Volume per atom, minimum optical phonon frequency and effective hole mass of crystals that contain lead

Each row of the table belongs to one of 6 crystals that contain lead and gives volume per atom, minimum optical phonon frequency and effective hole mass, calculated with PBE+D3(BJ) in CP2K 2026.2.

<table>
<tr><th>crystal</th><th>volume per atom (Å³)</th><th>min. optical phonon at Γ (cm⁻¹)</th><th>hole mass (mₑ)</th></tr>
<tr><td>Cs2Pb2I3Cl3 (P-4m2)</td><td>44.315</td><td>-63.8</td><td>0.2</td></tr>
<tr><td>SnPbI4 (P2/m)</td><td>41.913</td><td>34.0</td><td>0.7</td></tr>
<tr><td>RbPb2I5 (I4/mcm)</td><td>38.921</td><td>24.5</td><td>0.9</td></tr>
<tr><td>CdPbTeSe (Pmm2)</td><td>37.542</td><td>12.8</td><td>0.5</td></tr>
<tr><td>PbO (P4/nmm)</td><td>20.936</td><td>81.4</td><td>1.9</td></tr>
<tr><td>ZnPbO2 (P4/nmm)</td><td>18.121</td><td>31.4</td><td>0.8</td></tr>
</table>

Of the crystals in the table, PbO has the highest minimum optical phonon frequency, 81.4 cm⁻¹, and Cs2Pb2I3Cl3 the lowest minimum optical phonon frequency, -63.8 cm⁻¹. A tendency is clear: where the minimum optical phonon frequency is higher, the effective hole mass is mostly larger too. Against the trend, the effective hole mass of SnPbI4 (0.7 mₑ) is smaller than that of RbPb2I5 (0.9 mₑ), even though the minimum optical phonon frequency of SnPbI4 is higher, 34.0 cm⁻¹ against 24.5 cm⁻¹. On average, the minimum optical phonon frequency is -1.8 cm⁻¹ for the 3 crystals that contain iodine and 41.9 cm⁻¹ for the others. Where the table gives a phonon frequency below zero, that frequency is in fact imaginary, so the structure cannot be stable in this form.